# Elastic constant C13, formation energy, Poisson's ratio and minimum optical phonon frequency for a set of crystals of space group I4/mmm that contain tin

We calculated the elastic constant C13, formation energy, Poisson's ratio and minimum optical phonon frequency of 15 crystals of space group I4/mmm that contain tin. The method was MACE-MPA-0, and the program was MACE 0.3.16. The results fill the table below.

```
crystal      C13 (GPa)  formation energy (eV/atom)  Poisson's ratio  min. optical phonon at Γ (cm⁻¹)
MoSn2             75.6                      0.2297            0.316                               82
InAuSn            45.5                     -0.0964            0.448                               21
NiAuSn            80.5                     -0.1153            0.399                               56
Sc2FeGe2Sn4       57.0                     -0.1545            0.447                               23
Sn3Te2S           14.3                     -0.3086            0.293                             -111
SrMnSn2           28.0                     -0.1869            0.305                               14
CoAuSn            82.9                      0.0618            0.394                               57
SnPb4Se2S3        17.7                     -0.5193            0.293                             -101
InNiSn            42.5                     -0.0965            0.352                               56
Nb8Sn            128.9                     -0.0481            0.401                               81
Sn5Te4Se           9.4                     -0.3241            0.278                              -67
SnPb6Se7          16.5                     -0.5543            0.290                              -58
Y2InSn5           48.3                     -0.4422            0.344                               28
SnPb4Se5          16.4                     -0.5456            0.292                              -56
ZnSn4Te5          15.9                     -0.2656            0.281                              -89
```

There is a clear trend. A higher minimum optical phonon frequency tends to come with a higher elastic constant C13. A few crystals may break it. InNiSn and Sc2FeGe2Sn4 go against the trend. The minimum optical phonon frequency is 56 cm⁻¹ for InNiSn and 23 cm⁻¹ for Sc2FeGe2Sn4. But the elastic constant C13 is 42.5 GPa for InNiSn and 57.0 GPa for Sc2FeGe2Sn4, so it is lower for InNiSn. MoSn2 has the highest minimum optical phonon frequency in the table, at 82 cm⁻¹. Sn3Te2S has the lowest, at -111 cm⁻¹. MoSn2 and Nb8Sn have nearly the same minimum optical phonon frequency, 82 cm⁻¹ and 81 cm⁻¹. Their elastic constant C13 differs clearly, though: 75.6 GPa against 128.9 GPa. A minus sign in this table has a special meaning. It marks an imaginary phonon frequency. Such a frequency tells us the structure cannot stay stable as it is.